## Calculated minimum direct gap and density of crystals that contain hafnium

The calculations used RPBE in VASP and cover 14 crystals that contain hafnium. For each, the table gives the minimum direct gap and density.

```
crystal	minimum direct gap (eV)	density (g/cm³)
ZrHfO4 (I-4m2)	4.24	6.31
ZrHfGeSnO8 (I-4)	3.22	7.10
ZrHfPb2O6 (P4mm)	2.48	8.55
ZrHfPb2O6 (P4/mmm)	2.38	8.73
HfO2 (Pca2_1)	4.61	10.11
BaSrHf2O6 (P4/mmm)	3.98	7.60
HfAl2PbO6 (P4/mmm)	2.99	8.36
HfSi2N4 (I-42d)	3.16	6.39
ZrHfPb2O6 (R3m)	3.18	8.50
HfTiO4 (Pnc2)	3.09	6.81
HfSiO4 (P-3m1)	3.96	3.25
Sr2HfSnO6 (P4/m)	3.53	6.63
Zr2HfTiO8 (Immm)	2.52	5.87
ZrHfO4 (P-4m2)	4.35	7.88
```

The largest minimum direct gap in the table belongs to HfO2, at 4.61 eV, and the smallest minimum direct gap to ZrHfPb2O6 (P4/mmm), at 2.38 eV. No consistent trend connects the minimum direct gap with the density in this table. BaSrHf2O6 and HfSiO4 match closely in minimum direct gap (3.98 eV, 3.96 eV) but not in density (7.60 g/cm³, 3.25 g/cm³). Averaged over the 4 crystals that contain lead, the minimum direct gap is 2.76 eV, against 3.67 eV for the rest.